The formation energy and volume per atom tabulated here were calculated for 8 crystals of space group Pmmm. The calculations used PBEsol and were run in VASP.

```
crystal     formation energy (eV/atom)  volume per atom (Å³)
Hf2TiVSi4                        −0.47                15.195
ZrTiSi2                          −0.60                15.820
Hf2AlPt                          −0.66                17.724
BaSrZrSnO6                       −2.86                14.083
Co2NiPt                          −0.03                11.719
Mn2Ni5Pd                         −0.08                11.388
NbV2WGe8                         −0.22                14.865
TiNb7N8                          −1.31                10.350
```

Within this set, knowing the volume per atom of a crystal says little about its formation energy. In terms of volume per atom, Hf2AlPt (17.724 Å³) and TiNb7N8 (10.350 Å³) mark the two ends of the range.